The table lists the mean nearest-neighbour distances of 10 crystals of space group P6_3/mmc that contain phosphorus, calculated with PBE in GPAW 26.7.0. The values of mean atomic mass were taken from the formulas and were not part of the computed results.

| crystal | mean atomic mass (u) | mean nearest-neighbour distance (Å) |
|---|---|---|
| K3P | 37 | 3.3103 |
| Ba3BiP | 130 | 3.2422 |
| Na3P | 25 | 2.8906 |
| BaCuP | 77 | 2.7479 |
| SrCuP | 61 | 2.6625 |
| CaCuP | 45 | 2.5805 |
| TiP | 39 | 2.4673 |
| NbP | 62 | 2.4506 |
| Ru2P3 | 59 | 2.3795 |
| WP | 107 | 2.3642 |

The mean nearest-neighbour distance was largest for K3P (3.3103 Å) and smallest for WP (2.3642 Å). No clear relation between the mean atomic mass and the mean nearest-neighbour distance was found in this table. Replacing one element by the next one down its group increased the mean nearest-neighbour distance at every step: CaCuP 2.5805 Å, SrCuP 2.6625 Å, BaCuP 2.7479 Å.